Below are the density and volume per atom of 10 crystals of space group R3. The values come from PET-OMAD-S calculations done in UPET, not from measurement. Unlike the other columns, the mean atomic mass is simply worked out from the formula.

\begin{tabular}{lrrr}
\hline
crystal & density (g/cm³) & volume per atom (Å³) & mean atomic mass (u) \\
\hline
Ta3V3GaGe & 11.610 & 14.982 & 104.75 \\
Pd4Si3Ge & 8.466 & 14.283 & 72.82 \\
ScGa2InO6 & 6.064 & 10.822 & 39.52 \\
Li2HfMoO6 & 6.059 & 10.533 & 38.43 \\
Ti2FeRuO6 & 6.042 & 9.582 & 34.86 \\
LiTi2BiO6 & 5.991 & 11.298 & 40.76 \\
Li2VBiO6 & 5.622 & 10.923 & 36.98 \\
YSc2InO6 & 5.206 & 12.429 & 38.96 \\
Li2NbVO6 & 4.244 & 9.927 & 25.37 \\
SrSiAs & 4.219 & 25.007 & 63.54 \\
\hline
\end{tabular}

The largest volume per atom belongs to SrSiAs, at 25.007 Å³. The smallest belongs to Ti2FeRuO6, at 9.582 Å³. As a rule, the mean atomic mass tends to be higher where the volume per atom is larger.

Compare Li2VBiO6 and ScGa2InO6: Li2VBiO6 has a larger volume per atom, 10.923 Å³ against 10.822 Å³, and still its mean atomic mass of 36.98 u is lower than the 39.52 u of ScGa2InO6. Splitting the table helps here: 7 crystals contain oxygen, with a mean volume per atom of 10.788 Å³, while the other crystals average 18.091 Å³.